# Band gap and volume per atom of crystals of space group P3m1

I ran r2SCAN+D3(BJ) calculations in GPAW for 14 crystals of space group P3m1, and the table gives the resulting band gap and volume per atom.

| crystal | band gap (eV) | volume per atom (Å³) |
|---|---|---|
| W2TeSe3 | 0.939 | 21.6 |
| ZrWSeS3 | 0.000 | 20.6 |
| AlGa3Sb4 | 0.553 | 28.5 |
| Nb3MoSeS7 | 0.000 | 19.4 |
| TiWTe2S2 | 0.000 | 22.1 |
| InB5PN5 | 0.000 | 10.4 |
| AlIn2Sb3 | 0.711 | 32.5 |
| Mo2TeS3 | 0.249 | 19.4 |
| NbSnSe2S2 | 0.000 | 22.2 |
| WMoSe3S | 0.757 | 19.8 |
| Zn2BrCl3 | 3.974 | 21.9 |
| TiReTe2S2 | 0.000 | 22.1 |
| MgZn2S3 | 2.988 | 20.2 |
| W2TeSeS2 | 0.775 | 20.1 |

In this table the volume per atom and the band gap showed no clear relation.

Whether all of these crystals can be made was not something the calculations could show, and a few exist only on paper.